**Results for films with (010) faces that contain cobalt: mean nearest-neighbour distance and surface energy**

Calculated values of mean nearest-neighbour distance and surface energy are given below for 11 films with (010) faces that contain cobalt. All were obtained with PET-OMat-S in UPET.

| crystal | crystal structure | film | mean nearest-neighbour distance (Å) | surface energy (J/m²) |
|---|---|---|---|---|
| NaCoF4(010) | Cmmm | 10.7 Å | 1.97 | 0.170 |
| Al7Co(010) | C2/m | 7.1 Å | 2.61 | 1.090 |
| CoSbS(010) | Pmn2_1 | 9.6 Å | 2.31 | 1.189 |
| CoCuSi2(010) | Pmn2_1 | 5.2 Å | 2.32 | 1.660 |
| Al4Co3(010) | Cm | 5.4 Å | 2.36 | 1.995 |
| CoNiCu(010) | Imm2 | 3.5 Å | 2.41 | 2.095 |
| Fe3CoNiPd(010) | Amm2 | 7.1 Å | 2.46 | 2.115 |
| MnCoP2(010) | Pmn2_1 | 10.2 Å | 2.25 | 2.235 |
| CoNiSi(010) | Pnma | 7.3 Å | 2.30 | 2.277 |
| Fe3Co(010) | Cmmm | 6.0 Å | 2.43 | 2.440 |
| FeCoB(010) | Ima2 | 5.0 Å | 2.00 | 3.183 |

No clear relation between the surface energy and the mean nearest-neighbour distance is found in this table. Of the crystals listed, FeCoB(010) has the highest surface energy, at 3.183 J/m², and NaCoF4(010) the lowest, at 0.170 J/m².